Results for indium vacancies in crystals that contain selenium: outward shift of the neighbours and maximum gap near the Fermi level

Below are the outward shift of the neighbours and maximum gap near the Fermi level of 9 indium vacancies in crystals that contain selenium. All values were calculated with PBE+D3(BJ) in VASP 6.6.1.

```
crystal     crystal structure                                                                defect  mean outward shift of neighbours (Å)  max. gap near the Fermi level (eV)
InSe                      R3m                            In vacancy (site 2 of 2), cell of 27 atoms                                −0.769                                 0.7
GaIn3TeSe3               P3m1                            In vacancy (site 2 of 3), cell of 31 atoms                                −0.744                                 0.3
Ga2In2SeS3               P3m1                   In vacancy (next to 1 Ga and 3 S), cell of 31 atoms                                −0.383                                 0.8
In4Se3S                  P3m1                            In vacancy (site 1 of 4), cell of 31 atoms                                −0.763                                 0.2
In2SeS                    R3m                  In vacancy (next to 1 In and 3 Se), cell of 27 atoms                                −0.797                                 0.9
GaIn3Se3S                P3m1                  In vacancy (next to 1 In and 3 Se), cell of 31 atoms                                −0.777                                 0.3
GaInTeSe                  R3m  In vacancy, +1% biaxial strain in the (0001) plane, cell of 27 atoms                                −0.519                                 0.3
In4TeSeS2                P3m1                            In vacancy (site 1 of 4), cell of 31 atoms                                −0.734                                 0.4
GaIn3Se4                 P3m1                            In vacancy (site 1 of 3), cell of 31 atoms                                −0.770                                 0.2
```

For outward shift of the neighbours, the extremes were the In vacancy in Ga2In2SeS3 at −0.383 Å and the In vacancy in In2SeS at −0.797 Å. In this set, the maximum gap near the Fermi level did not follow the outward shift of the neighbours in any recognisable pattern. The In vacancy in InSe (−0.769 Å) and the In vacancy in GaIn3Se4 (−0.770 Å) were close in outward shift of the neighbours but far apart in maximum gap near the Fermi level, at 0.7 eV and 0.2 eV.